## A table of band gap, mean nearest-neighbour distance, work function and surface energy for films with (11-20) faces

Each row is one of 8 films with (11-20) faces, with its band gap, mean nearest-neighbour distance, work function and surface energy as calculated with PBE in the unnamed code.

| crystal | crystal structure | film | band gap (eV) | mean nearest-neighbour distance (Å) | work function (eV) | surface energy (J/m²) |
|---|---|---|---|---|---|---|
| Bi(11-20) | R-3m | 11.5 Å | 0.000 | 3.005 | 4.23 | 0.4 |
| SrPtAs(11-20) | P6_3/mmc | 4.3 Å | 0.000 | 2.632 | 3.48 | 0.7 |
| Ni3CuSn2(11-20) | P-6m2 | 8.6 Å | 0.000 | 2.531 | 4.45 | 0.8 |
| TaNb2P3(11-20) | P-6m2 | 10.0 Å | 0.000 | 2.502 | 4.05 | 2.4 |
| TiTaC2(11-20) | R-3m | 4.7 Å | 0.000 | 2.144 | 3.98 | 3.6 |
| Ti3WC4(11-20) | R-3m | 7.7 Å | 0.000 | 2.075 | 4.02 | 3.3 |
| HfNbW2C3(11-20) | R3m | 6.3 Å | 0.000 | 2.075 | 3.77 | 2.9 |
| SnGeSiC(11-20) | R3m | 9.4 Å | 0.000 | 2.070 | 4.49 | 1.0 |

Nothing in the table has a mean nearest-neighbour distance above that of Bi(11-20), 3.005 Å, or below that of SnGeSiC(11-20), 2.070 Å. As a rough rule in this table, a larger mean nearest-neighbour distance goes along with a lower surface energy, with some exceptions. Take TiTaC2(11-20) and SnGeSiC(11-20), though. The mean nearest-neighbour distance of TiTaC2(11-20) is larger, 2.144 Å to 2.070 Å, but its surface energy, at 3.6 J/m², is higher than the 1.0 J/m² of SnGeSiC(11-20). In mean nearest-neighbour distance, HfNbW2C3(11-20) and SnGeSiC(11-20) are almost level, 2.075 Å against 2.070 Å. In surface energy they are clearly apart, 2.9 J/m² against 1.0 J/m².